# Films with (110) faces and their calculated electron affinity, minimum direct gap and ionisation energy

Calculations with VASP 6.6.1 at the optB86b-vdW level yielded the electron affinity, minimum direct gap and ionisation energy reported below for 6 films with (110) faces. The geometries were taken from earlier relaxations performed with r2SCAN.

| crystal | crystal structure | film | electron affinity (eV) | minimum direct gap (eV) | ionisation energy (eV) |
|---|---|---|---|---|---|
| InAgSe2(110) | I-42d | 13.1 Å | 4.91 | 0.8 | 5.7 |
| InAs(110) | zinc blende | 8.6 Å | 4.25 | 0.8 | 5.0 |
| PbO2(110) | rutile | 7.1 Å | 7.40 | 0.4 | 7.8 |
| ZnTe(110) | zinc blende | 17.1 Å | 3.81 | 1.4 | 5.3 |
| Ge2N2O(110) | Cmc2_1 | 19.7 Å | 4.50 | 2.3 | 6.7 |
| PaYO4(110) | I4_1/amd | 7.5 Å | 2.21 | 3.0 | 5.1 |

Of all entries, PbO2(110) shows the largest electron affinity, 7.40 eV, and PaYO4(110) the smallest, 2.21 eV. A smaller minimum direct gap is mostly found in crystals whose electron affinity is larger. Not all pairs follow the trend. For Ge2N2O(110), the electron affinity is larger than for InAs(110) (4.50 eV against 4.25 eV), while the minimum direct gap of Ge2N2O(110) (2.3 eV) is larger than that of InAs(110) (0.8 eV).